The defect formation energy and density of states near the Fermi level of point defects in crystals that contain carbon

We look at the defect formation energy and density of states near the Fermi level of 10 point defects in crystals that contain carbon. The numbers are calculated, not measured. The method is PBE, and the program is Quantum ESPRESSO.

```
crystal,crystal structure,defect,defect formation energy (eV),DOS within 0.4 eV of the Fermi level (states/eV per atom)
Zr3CN,R3c,"O interstitial, cell of 31 atoms",-5.11,0.512
Si2GeC,R3m,"C vacancy, cell of 27 atoms",-0.90,0.180
NbMoCN,P3m1,"Nb-on-Mo antisite, cell of 36 atoms",-0.68,0.345
Si3GeSn2C4,Cm,"Ge-on-Sn antisite (next to 3 C and 1 Ge), cell of 30 atoms",-0.53,0.141
ZrTa4C5,C2/m,"C vacancy (next to 6 Ta), cell of 29 atoms",0.57,0.306
Nb2CO,P-6m2,"B interstitial, cell of 37 atoms",1.20,0.249
TiWPC,P-6m2,"P vacancy (next to 6 Ti), cell of 31 atoms",2.47,0.456
Si5Ge2SnC4,Cm,"Si vacancy (site 1 of 5), cell of 23 atoms",2.50,0.161
TaNbC,P2/m,"C vacancy (next to 3 Nb and 3 Ta), cell of 23 atoms",2.93,0.528
Zr4HfCN4,Cm,"N vacancy (site 4 of 4), cell of 29 atoms",3.17,0.318
```

There is no clear tendency linking the defect formation energy to the density of states near the Fermi level here.

Each defect is neutral. The reference for its energy is exchange of atoms with the pure elements.